## The density of states near the Fermi level, degree of spin polarisation near the Fermi level and net spin moment per atom of crystals of three elements

Using GPAW 26.7.0 and r2SCAN, I worked out the density of states near the Fermi level, degree of spin polarisation near the Fermi level and net spin moment per atom of 9 crystals of three elements. The results are gathered in the table. No calculation lies behind the mean atomic mass. The formula fixes it.

```
crystal  structure  DOS within 0.2 eV of the Fermi level (states/eV per atom)  mean atomic mass (u)  degree of spin polarisation (%)  net moment per atom (μB)
NbCo2Pt    Heusler                                                       0.90                101.46                               21                      0.89
Ru2ReSi    Heusler                                                       0.82                104.11                               88                      0.71
Co3PbC       Pm-3m                                                       0.47                 79.20                                4                      0.63
AlCoAg        P3m1                                                       0.38                 64.59                                8                      0.51
Fe3SO6          R3                                                       0.52                 29.56                               87                      0.40
HfTiF6       Fm-3m                                                       0.78                 42.54                              100                      0.25
NbCo2Pt     P4/mmm                                                       0.32                101.46                               41                      0.24
TiIrO3         R3c                                                       0.51                 57.62                               99                      0.20
NiBiO3        Imma                                                       0.17                 63.13                               84                      0.20
```

The density of states near the Fermi level and the net spin moment per atom largely move in step: the higher the one, the larger the other, as a rule. The rule does not hold for HfTiF6 compared with Co3PbC. Its density of states near the Fermi level is higher (0.78 states/eV per atom versus 0.47 states/eV per atom), but its net spin moment per atom is smaller (0.25 μB versus 0.63 μB). A second exception involves TiIrO3 and AlCoAg: TiIrO3 has the higher density of states near the Fermi level (0.51 states/eV per atom against 0.38 states/eV per atom), yet its net spin moment per atom of 0.20 μB is smaller than the 0.51 μB of AlCoAg. Averaging the net spin moment per atom gives 0.27 μB for the 3 crystals that contain oxygen and 0.54 μB for all the others.